For this table I ran FLEUR with LDA on 10 crystals of two elements and took their basal-plane product of resistivity and mean free path, Drude plasma energy and Fermi velocity from the output. The atomic positions and cells were taken from a prior PBEsol relaxation. The column with the mean atomic mass is taken from the formula, not from the calculations.

\begin{tabular}{lrrrr}
\hline
crystal & mean atomic mass (u) & basal-plane product of resistivity and mean free path (×10⁻¹⁶ Ω m²) & Drude plasma energy (eV) & mean Fermi velocity (×10⁵ m/s) \\
\hline
WC (WC type) & 98 & 23.0 & 3.36 & 5.3 \\
ZrH2 (I4/mmm) & 31 & 19.8 & 3.75 & 4.5 \\
TaAl (P4/mmm) & 104 & 15.9 & 5.39 & 6.1 \\
MoC (WC type) & 54 & 15.2 & 4.28 & 5.6 \\
AlCu (WC type) & 45 & 12.5 & 6.32 & 8.5 \\
AgAu (P4/mmm) & 152 & 9.2 & 8.34 & 12.0 \\
TiAl (P4/mmm) & 37 & 8.0 & 4.92 & 3.7 \\
CuPt (R-3m) & 129 & 6.5 & 7.10 & 7.5 \\
NbRh (P4/mmm) & 98 & 5.7 & 7.74 & 6.2 \\
NiW (P4/mmm) & 121 & 5.3 & 6.56 & 4.3 \\
\hline
\end{tabular}

Where the Drude plasma energy is higher, the basal-plane product of resistivity and mean free path is mostly smaller. I'd point out AgAu and NiW as a counterexample. AgAu has a Drude plasma energy of 8.34 eV and NiW one of 6.56 eV, while their basal-plane products of resistivity and mean free path are 9.2 ×10⁻¹⁶ Ω m² and 5.3 ×10⁻¹⁶ Ω m², so the basal-plane product of resistivity and mean free path of AgAu is larger. AlCu and TiAl likewise do not fit. Although the Drude plasma energy of AlCu is higher (6.32 eV versus 4.92 eV), AlCu has a basal-plane product of resistivity and mean free path of 12.5 ×10⁻¹⁶ Ω m², which is larger than the 8.0 ×10⁻¹⁶ Ω m² I got for TiAl.